## Density, volume per atom, Fermi velocity and formation energy of crystals that contain molybdenum

Listed below are the density, volume per atom, Fermi velocity and formation energy of 8 crystals that contain molybdenum, as calculated with optB88-vdW in CP2K.

```
crystal  structure  density (g/cm³)  volume per atom (Å³)  mean Fermi velocity (×10⁵ m/s)  formation energy (eV/atom)
MoSiC2         R3m             5.20                 11.81                           3.019                       0.221
TaMoCN        P3m1            11.65                 10.80                           3.492                      -0.611
TaVMo         P3m1            11.46                 15.83                           4.036                      -0.070
TiMo     CsCl type             7.59                 15.73                           4.067                      -0.065
RuMo         P-3m1            10.85                 15.07                           4.287                       0.110
TaMoN2       P-6m2            11.90                 10.64                           4.549                      -0.960
TaMoCN         R3m            11.53                 10.90                           5.557                      -0.646
MoN      rock salt             8.88                 10.28                           5.643                      -0.260
```

Crystals with a higher density mostly have a lower formation energy, though not every pair follows this. Not every pair follows this. TaMoCN (P3m1) has a higher density than TaMoCN (R3m), 11.65 g/cm³ against 11.53 g/cm³, yet its formation energy is higher: -0.611 eV/atom against -0.646 eV/atom.

TaVMo and TaMoCN (R3m) have nearly the same density (11.46 g/cm³ and 11.53 g/cm³) but clearly different formation energy: -0.070 eV/atom against -0.646 eV/atom. The highest density in the table belongs to TaMoN2, at 11.90 g/cm³, and the lowest to MoSiC2, at 5.20 g/cm³.